For 10 crystals that contain titanium, the table gives densities of states near the Fermi level. The values come from LDA calculations that I run in SIESTA. Before these calculations, r2SCAN+D3(BJ) serves to relax the crystal structures. Unlike the other columns, the mean atomic mass follows directly from the formula.

```
crystal	structure	mean atomic mass (u)	DOS within 0.2 eV of the Fermi level (states/eV per atom)
HfTiTe2Se2	Pm	107	0.323
TiPtSe4	P2/m	93	0.288
TiTaSe4	P-3m1	91	0.476
HfTiSe4	C2/m	90	0.205
HfTiSe4	P-3m1	90	0.205
Ti2PTe2	R-3m	76	0.457
Ti3TeSe5	P3m1	74	0.333
TiSn2Se2S4	C2/m	63	0.202
TiMoS4	P-6m2	45	0.285
TiS2	P6_3/mmc	37	0.424
```

The mean atomic mass tells you little about the density of states near the Fermi level here. The two show no clear link in this table.